# Volume per atom and minimum optical phonon frequency of crystals of four elements

For 14 crystals of four elements, the table gives volume per atom and minimum optical phonon frequency. The values come from MACE-MPA-0 calculations that I run in MACE. I include the mean atomic mass for comparison, but it comes straight from the formula, not from the calculations.

```
crystal     structure  volume per atom (Å³)  min. optical phonon at Γ (cm⁻¹)  mean atomic mass (u)
Sc2GaInS6       P-6m2                  22.3                             -150                 46.68
SmFeNiSn2       I-4m2                  20.6                               33                100.46
ZnInCdNi         P4mm                  17.3                               70                 87.83
Ti2V2Si3Ge         Pm                  14.2                              126                 44.31
KNb2BiO6         Pmm2                  13.9                               47                 52.99
CaLa2TiO6      P2_1/c                  13.8                               74                 46.18
LaSc2AlO6       P-3m1                  13.3                             -203                 35.18
Sc2PdSnO6       P-6m2                  12.8                               75                 41.10
TaNbCN            P-6                  11.8                               36                 74.97
KGdCo2O6       P4/mmm                  11.1                              -60                 41.02
ScTi2FeO6          R3                  11.1                              130                 29.25
HfNb2VN4         Pmm2                  10.5                              100                 58.91
InCuSi2O6          R3                  10.2                              100                 33.05
ScAlGaN3         I4mm                  10.1                             -107                 30.61
```

Between the volume per atom and the minimum optical phonon frequency, this table shows no clear relation. The volume per atom hardly separates InCuSi2O6 (10.2 Å³) from ScAlGaN3 (10.1 Å³), while the minimum optical phonon frequency does: 100 cm⁻¹ for InCuSi2O6, -107 cm⁻¹ for ScAlGaN3.

A negative phonon frequency in this table stands for an imaginary frequency. It indicates that the structure does not remain stable in this form.